This table covers 13 crystals of space group R3m. It gives their elastic constant C12, minimum optical phonon frequency, elastic constant C13 and density, calculated with SevenNet-l3i5. The program was SevenNet.

| crystal | C12 (GPa) | min. optical phonon at Γ (cm⁻¹) | C13 (GPa) | density (g/cm³) |
|---|---|---|---|---|
| TaNbSiC | 100 | 138.9 | 153.46 | 9.25 |
| TiWN | 195 | 131.4 | 171.45 | 11.39 |
| GaInFeO4 | 107 | 80.8 | 101.98 | 5.84 |
| Nb2Co7WMo3 | 165 | 72.8 | 162.90 | 10.45 |
| CdCuO2 | 95 | 58.2 | 79.92 | 6.03 |
| AlNiRhIr | 269 | 53.6 | 137.94 | 11.73 |
| InBSb2 | 24 | 49.2 | 49.44 | 5.75 |
| CaZrAu2Sn2 | 64 | 46.2 | 51.79 | 8.57 |
| Co3Ag3Sn2 | 113 | 45.2 | 90.52 | 9.65 |
| AlGa2In2P5 | 35 | 45.1 | 32.74 | 3.99 |
| AlAgTeS | 61 | 41.9 | 48.27 | 5.75 |
| YAgTeS | 55 | 34.7 | 33.34 | 5.92 |
| Tl3BiSe3 | 8 | 24.9 | 8.51 | 7.63 |

TiWN has the highest elastic constant C13 in the table, 171.45 GPa. Tl3BiSe3 has the lowest elastic constant C13, 8.51 GPa. In most cases a higher elastic constant C13 goes with a higher elastic constant C12. This is a tendency, not a law. Not every pair fits. For TaNbSiC the elastic constant C13 is 153.46 GPa and the elastic constant C12 is 100 GPa. For Co3Ag3Sn2 they are 90.52 GPa and 113 GPa. The elastic constant C12 of TaNbSiC is lower, although its elastic constant C13 is higher.